### Calculated maximum shift of a host atom, defect formation energy and outward shift of the neighbours of aluminium vacancies in crystals that contain nitrogen

For each of 9 aluminium vacancies in crystals that contain nitrogen, maximum shift of a host atom, defect formation energy and outward shift of the neighbours are given. These were obtained with SevenNet-l3i5, run in SevenNet.

| crystal | crystal structure | defect | max. shift of a host atom (Å) | defect formation energy (eV) | mean outward shift of neighbours (Å) |
|---|---|---|---|---|---|
| Sc3Al4GaN8 | Cm | Al vacancy (site 1 of 4), cell of 31 atoms | 0.96 | 7.7 | 0.532 |
| Ga3AlN4 | P-43m | Al vacancy, cell of 31 atoms | 0.18 | 9.1 | 0.185 |
| Al4GaInN6 | Cm | Al vacancy (site 1 of 4), cell of 23 atoms | 0.24 | 9.5 | 0.173 |
| Sc3AlN4 | C2/m | Al vacancy, cell of 31 atoms | 0.22 | 6.0 | 0.209 |
| GaAl3N4 | P-42m | Al vacancy (site 1 of 2), −3% biaxial strain in the (001) plane, cell of 31 atoms | 0.17 | 9.3 | 0.172 |
| Sc3Al2InN6 | P3m1 | Al vacancy (site 2 of 2), cell of 47 atoms | 0.18 | 6.0 | 0.161 |
| Al4PN3 | Pm | Al vacancy (site 4 of 4), +1.5% biaxial strain in the (001) plane, cell of 31 atoms | 0.51 | 4.2 | 0.446 |
| Sc3Al2N5 | R-3m | Al vacancy, cell of 39 atoms | 0.14 | 6.8 | 0.137 |
| AlGa3PN3 | P3m1 | Al vacancy, cell of 31 atoms | 0.33 | 1.0 | 0.218 |

A tendency is seen: as the maximum shift of a host atom rises, the outward shift of the neighbours mostly rises with it. The trend is not followed by the Al vacancy in Al4GaInN6 and the Al vacancy in Ga3AlN4. The maximum shift of a host atom of the Al vacancy in Al4GaInN6 is larger (0.24 Å, against 0.18 Å for the Al vacancy in Ga3AlN4), while the outward shift of the neighbours of the Al vacancy in Al4GaInN6, at 0.173 Å, is smaller than the 0.185 Å of the Al vacancy in Ga3AlN4. The largest maximum shift of a host atom is found for the Al vacancy in Sc3Al4GaN8 (0.96 Å), the smallest for the Al vacancy in Sc3Al2N5 (0.14 Å). The defects carry no charge. Atoms are exchanged with the pure elements in the energies given.